### Volume per atom and minimum direct gap of crystals of four elements

Calculations with revPBE, run in GPAW, supply the volume per atom and minimum direct gap of the 13 crystals of four elements in the table. The formula alone determines the mean atomic mass, so this column is not a calculated result.

| crystal | structure | volume per atom (Å³) | mean atomic mass (u) | minimum direct gap (eV) |
|---|---|---|---|---|
| CaHfAl2O6 | P4/mmm | 10.22 | 36.9 | 2.9 |
| ScAlGa2O6 | R3 | 10.43 | 30.7 | 3.6 |
| SrHfAl2O6 | P4/mmm | 10.50 | 41.6 | 2.8 |
| AlGa2InO6 | R3 | 10.67 | 37.7 | 2.4 |
| LaYAl2O6 | R32 | 11.05 | 37.8 | 4.7 |
| Li2TaNbO6 | R3 | 11.15 | 38.4 | 3.6 |
| Ba2TiPbO6 | Fm-3m | 14.87 | 62.6 | 1.3 |
| ZrTiSn2O6 | P4mm | 14.96 | 47.3 | 2.2 |
| SiGePb2C4 | P3m1 | 15.09 | 70.4 | 0.3 |
| Rb2KGaF6 | Fm-3m | 19.04 | 39.4 | 5.8 |
| BaAlSiH | P3m1 | 21.77 | 48.4 | 1.2 |
| Al2GaAsP2 | Imm2 | 22.24 | 43.4 | 1.7 |
| AlGa3As2P2 | Amm2 | 22.90 | 56.0 | 1.0 |

The minimum direct gap ranges from 0.3 eV for SiGePb2C4 to 5.8 eV for Rb2KGaF6. The table shows a tendency for the minimum direct gap to decrease as the mean atomic mass increases. One exception involves Rb2KGaF6 and CaHfAl2O6. Although Rb2KGaF6 has the higher mean atomic mass, with 39.4 u against 36.9 u, its minimum direct gap of 5.8 eV is larger than that of CaHfAl2O6, 2.9 eV.